Using r2SCAN+SOC in the unnamed code, the Fermi velocity and density of states near the Fermi level were calculated for 8 crystals that contain tantalum, and the results are tabulated below. The crystal structures had been relaxed beforehand with r2SCAN. Mean atomic masses are taken from the formulae, not from the calculations.

```
crystal    structure  mean atomic mass (u)  mean Fermi velocity (×10⁵ m/s)  DOS within 0.2 eV of the Fermi level (states/eV per atom)
TaNbC2          R-3m                    74                            7.64                                                      0.331
TiTaC            R3m                    80                            3.70                                                      0.655
TaC      zinc blende                    96                            7.49                                                      0.323
TaWC2           P3m1                    97                            3.73                                                      0.577
TiTaRu2        P-6m2                   108                            3.58                                                      0.922
Ta2F            Fmmm                   127                            5.26                                                      0.536
TaWAs2          Pmm2                   129                            4.15                                                      0.398
Ta2I            C2/m                   163                            3.62                                                      0.835
```

Values of Fermi velocity range from 3.58 ×10⁵ m/s for TiTaRu2 to 7.64 ×10⁵ m/s for TaNbC2. Where the Fermi velocity is higher, the density of states near the Fermi level is mostly lower.

Compare TaNbC2 with TaC: the Fermi velocity is 7.64 ×10⁵ m/s against 7.49 ×10⁵ m/s, so higher for TaNbC2, while the density of states near the Fermi level of TaNbC2 is higher, 0.331 states/eV per atom against 0.323 states/eV per atom. Crystals that contain carbon (4 in the table) average 5.64 ×10⁵ m/s in Fermi velocity, and the rest 4.15 ×10⁵ m/s.